The table lists the band gaps of 9 crystals that contain silicon, calculated with DD-r2SCANH in VASP. Prior to these calculations, all structures were relaxed with r2SCAN. Unlike the other columns, the mean atomic mass is determined by the composition alone and does not come from the calculations.

```
crystal,band gap (eV),mean atomic mass (u)
AlAgSiTe2Se2 (C2),2.77,82.30
SiSe2 (C222_1),3.27,62.01
TiSi2GeO8 (Pm),3.71,25.39
SiS2 (I-42d),4.73,30.74
Si3SnO8 (Cmmm),6.97,27.58
Si3N4 (P6_3/m),6.97,20.04
SiO2 (C2/m),9.88,20.03
SiO2 (P3_221),10.36,20.03
SiO2 (P4_12_12),10.52,20.03
```

A tendency is seen for the band gap to be smaller where the mean atomic mass is higher. One deviation is found for SiS2 and TiSi2GeO8. The mean atomic mass is 30.74 u for SiS2 and 25.39 u for TiSi2GeO8, while the band gap is 4.73 eV and 3.71 eV, so the band gap of SiS2 is larger despite its higher mean atomic mass. The band gap ranges from 2.77 eV for AlAgSiTe2Se2 to 10.52 eV for SiO2 (P4_12_12).